### Density and volume per atom in crystals of space group Imm2 that contain sulfur

The density and volume per atom of 15 crystals of space group Imm2 that contain sulfur follow. They were calculated with LAMMPS 22 Jul 2025, using Stillinger-Weber.

| crystal | density (g/cm³) | volume per atom (Å³) |
|---|---|---|
| Hg3SeS2 | 7.904 | 26.1 |
| Zn3SeS2 | 4.466 | 21.0 |
| Cd5SeS4 | 5.032 | 25.4 |
| Hg5TeSe2S2 | 8.062 | 27.9 |
| Cd5Se4S | 5.578 | 27.1 |
| Zn5TeSeS3 | 4.698 | 22.3 |
| Cd2HgSe2S | 6.350 | 26.8 |
| Cd5Te4S | 5.741 | 31.9 |
| Hg3Se2S | 8.090 | 27.1 |
| Cd2HgTe2S | 6.427 | 30.7 |
| Hg7Se6S | 8.182 | 27.7 |
| CdHg2Se2S | 7.219 | 27.0 |
| Zn5Te2Se2S | 5.223 | 24.5 |
| Zn3Cd4S7 | 4.565 | 22.6 |
| Cd3SeS2 | 5.162 | 25.8 |

The density ranges from 4.466 g/cm³ for Zn3SeS2 to 8.182 g/cm³ for Hg7Se6S. In most cases a larger volume per atom goes with a higher density. This is a tendency, not a law. Compare Cd5Te4S and Hg3Se2S. The volume per atom of Cd5Te4S is larger: 31.9 Å³ against 27.1 Å³. But its density is lower: 5.741 g/cm³ against 8.090 g/cm³. Density follows from two numbers: the mean atomic mass and the volume per atom. Their ratio, in u per Å³, times 1.6605 gives g/cm³. Compare Hg3SeS2 and Cd3SeS2. Volume per atom: 26.1 Å³ and 25.8 Å³. Density: 7.904 g/cm³ and 5.162 g/cm³. Similar volume per atom, different density. A calculated result says nothing about synthesis. Some of these crystals are known only on paper.